# Computed gap between filled and empty levels and maximum atomic spin moment for point defects in crystals that contain aluminium

The table below lists the gap between filled and empty levels and maximum atomic spin moment of 10 point defects in crystals that contain aluminium, as calculated with rSCAN in GPAW. The structures used here were relaxed beforehand with PBEsol.

```json
[
  {"crystal": "Al2AsP", "crystal structure": "R3m", "defect": "Ge-doped, +1.2% biaxial strain in the (0001) plane, cell of 28 atoms", "gap between filled and empty levels (eV)": 0.00, "max. spin moment of an atom (μB)": 0.10},
  {"crystal": "AlGa2P3", "crystal structure": "P3m1", "defect": "Al vacancy (site 1 of 2), cell of 35 atoms", "gap between filled and empty levels (eV)": 0.00, "max. spin moment of an atom (μB)": 0.21},
  {"crystal": "GaAlP2", "crystal structure": "P3m1", "defect": "Al vacancy (site 2 of 3), cell of 35 atoms", "gap between filled and empty levels (eV)": 0.00, "max. spin moment of an atom (μB)": 0.22},
  {"crystal": "Al4GaInP6", "crystal structure": "C222", "defect": "P vacancy (next to 4 Al), cell of 23 atoms", "gap between filled and empty levels (eV)": 0.00, "max. spin moment of an atom (μB)": 0.08},
  {"crystal": "GaAl3N4", "crystal structure": "P-43m", "defect": "Si-doped, cell of 32 atoms", "gap between filled and empty levels (eV)": 0.00, "max. spin moment of an atom (μB)": 0.21},
  {"crystal": "AlP", "crystal structure": "Imm2", "defect": "P vacancy, −1% biaxial strain in the (110) plane, cell of 31 atoms", "gap between filled and empty levels (eV)": 0.09, "max. spin moment of an atom (μB)": 0.10},
  {"crystal": "LiAlS2", "crystal structure": "R3m", "defect": "Pb-doped, cell of 28 atoms", "gap between filled and empty levels (eV)": 0.31, "max. spin moment of an atom (μB)": 0.25},
  {"crystal": "Al3AsP2", "crystal structure": "P3m1", "defect": "P interstitial, −1.2% biaxial strain in the (0001) plane, cell of 25 atoms", "gap between filled and empty levels (eV)": 0.36, "max. spin moment of an atom (μB)": 0.24},
  {"crystal": "Al2GaN3", "crystal structure": "P3m1", "defect": "Al vacancy (site 2 of 2), cell of 23 atoms", "gap between filled and empty levels (eV)": 0.37, "max. spin moment of an atom (μB)": 0.27},
  {"crystal": "ScAlGa2O6", "crystal structure": "R3", "defect": "16.7% N", "gap between filled and empty levels (eV)": 1.14, "max. spin moment of an atom (μB)": 0.29}
]
```

The 6 crystals that contain phosphorus have a mean gap between filled and empty levels of 0.07 eV, compared with 0.45 eV for the others. Where the gap between filled and empty levels is larger, the maximum atomic spin moment is usually larger too. The P vacancy in AlP and the Al vacancy in GaAlP2 form an exception: the larger gap between filled and empty levels belongs to the P vacancy in AlP (0.09 eV, compared with 0.00 eV), whereas its maximum atomic spin moment (0.10 μB) is smaller than that of the Al vacancy in GaAlP2 (0.22 μB).